For this report, 17 crystals that contain tungsten were studied. Their volume per atom, formation energy and density, as calculated with rev-vdW-DF2 in VASP, are shown in the table. The mean atomic mass in the table is not a result of the calculations. It follows directly from the formula of each crystal.

```
crystal     structure  volume per atom (Å³)  mean atomic mass (u)  formation energy (eV/atom)  density (g/cm³)
ZrWTe4           P2/m                  27.0                 130.9                      -0.343             8.05
Ti2W2Te7Se       P3m1                  25.5                 119.6                      -0.355             7.78
ReW2MoTe8        Pmm2                  25.4                 139.2                      -0.045             9.10
Ti2W2Te7S          Cm                  25.3                 115.7                      -0.364             7.59
V2WMoTe8         P3m1                  25.2                 116.9                      -0.225             7.69
NbWTe3S          P3m1                  23.9                 115.3                      -0.388             7.99
Re2W2Te5S3         Pm                  22.6                 122.9                      -0.190             9.01
W2TeSe2S           Cm                  21.3                 114.2                      -0.504             8.91
WAsBr          P6_3mc                  20.8                 112.9                      -0.090             8.99
W2SnSe2S4          Cm                  20.6                  85.8                      -0.501             6.91
WMoSe4           Pmma                  20.6                  99.3                      -0.618             8.02
RuWP2I2         P-6m2                  20.4                 100.1                       0.201             8.13
WMoTeSeS2        P3m1                  20.2                  91.7                      -0.664             7.55
VW3Se3S5         P3m1                  18.7                  83.3                      -0.834             7.38
ReWMo2S8           Cm                  17.7                  68.2                      -0.857             6.41
ZrW3Si5            Cm                  15.1                  87.0                      -0.212             9.60
WMoO4           P-6m2                  11.5                  57.3                      -2.074             8.25
```

As a rough trend, the mean atomic mass is higher for crystals whose volume per atom is larger. Ti2W2Te7S departs from this tendency: its volume per atom is larger than that of Re2W2Te5S3 (25.3 Å³ against 22.6 Å³), yet its mean atomic mass is lower (115.7 u against 122.9 u). If the table is split, the 9 crystals that contain tellurium give a mean volume per atom of 24.0 Å³, and the remaining crystals give 18.2 Å³.